Calculated formation energy, minimum direct gap, mean nearest-neighbour distance and effective hole mass are tabulated for 17 crystals that contain zinc. Calculations were done with PBE in VASP 6.6.1.

| crystal | structure | formation energy (eV/atom) | minimum direct gap (eV) | mean nearest-neighbour distance (Å) | hole mass (mₑ) |
|---|---|---|---|---|---|
| MgZn3Te4 | P3m1 | -0.55 | 1.181 | 2.694 | 0.25 |
| Zn5Se3S2 | I-4m2 | -0.74 | 1.415 | 2.417 | 0.27 |
| ScZnTlO4 | R3m | -1.86 | 0.995 | 2.075 | 1.37 |
| MgZn3Cd2O6 | R3 | -1.47 | 0.670 | 2.025 | 0.43 |
| Zn5PbSe6 | P3m1 | -0.62 | 1.036 | 2.522 | 0.42 |
| Mg3ZnHg2Se6 | P3m1 | -0.79 | 0.448 | 2.593 | 0.26 |
| MgZn3Se4 | Cm | -0.83 | 1.389 | 2.497 | 0.32 |
| ZnPb4Te3S2 | Cm | -0.39 | 1.275 | 2.864 | 0.86 |
| Mg2ZnPbTe4 | R3m | -0.58 | 1.381 | 2.811 | 0.94 |
| Zn3PbTe2SeS | Cm | -0.46 | 1.186 | 2.536 | 0.78 |
| Zn4TeSe3 | P-43m | -0.63 | 0.945 | 2.520 | 0.20 |
| Mg3Zn4CdSe8 | Pm | -0.89 | 1.413 | 2.522 | 0.36 |
| Mg4ZnTe3S2 | R3m | -0.95 | 1.299 | 2.588 | 0.37 |
| Zn2CdSnTe2Se2 | Cmm2 | -0.40 | 1.146 | 2.651 | 0.64 |
| MgHf2ZnO6 | Pmc2_1 | -2.88 | 3.539 | 2.045 | 1.10 |
| Zn5Hg3S8 | P3m1 | -0.51 | 0.491 | 2.395 | 0.32 |
| Mg3ZnHg2S6 | P3m1 | -0.87 | 0.997 | 2.464 | 0.48 |

The largest minimum direct gap is found for MgHf2ZnO6 (3.539 eV), the smallest for Mg3ZnHg2Se6 (0.448 eV). No consistent trend links the effective hole mass to the minimum direct gap across these crystals. A mean minimum direct gap of 0.645 eV is found for the 3 crystals that contain mercury, against 1.348 eV for the rest. Whether each of these crystals can be made is not shown by such calculations, and some are known only on paper.